Using GPAW 26.7.0 at the PBEsol+SOC level, the density of states near the Fermi level and Fermi velocity were computed for 9 crystals of two elements, and the table below reports them. The geometries entering the workflow had already been relaxed using r2SCAN, not the method of the property calculations. The mean atomic mass is not a calculated result. It follows directly from the chemical formula.

| crystal | structure | DOS within 0.2 eV of the Fermi level (states/eV per atom) | mean Fermi velocity (×10⁵ m/s) | mean atomic mass (u) |
|---|---|---|---|---|
| HfN | rock salt | 0.3 | 10.9 | 96 |
| AlAs | rock salt | 0.4 | 7.4 | 51 |
| Ag2O | CdI2 type | 0.6 | 3.9 | 77 |
| AlPt3 | Cu3Au type | 0.7 | 3.5 | 153 |
| TaW | Cmmm | 0.8 | 6.2 | 182 |
| NbC | WC type | 0.8 | 3.5 | 52 |
| IrRu | P4/nmm | 0.9 | 6.0 | 147 |
| NiRu | P4/nmm | 1.3 | 3.4 | 80 |
| V3Ag | Cu3Au type | 1.7 | 2.3 | 65 |

In general, a higher density of states near the Fermi level goes along with a lower Fermi velocity in these crystals, with some exceptions. The tendency does not hold for IrRu and AlPt3. Here the crystal with the higher density of states near the Fermi level is IrRu (0.9 states/eV per atom against 0.7 states/eV per atom), but the Fermi velocity of IrRu (6.0 ×10⁵ m/s) is higher than that of AlPt3 (3.5 ×10⁵ m/s).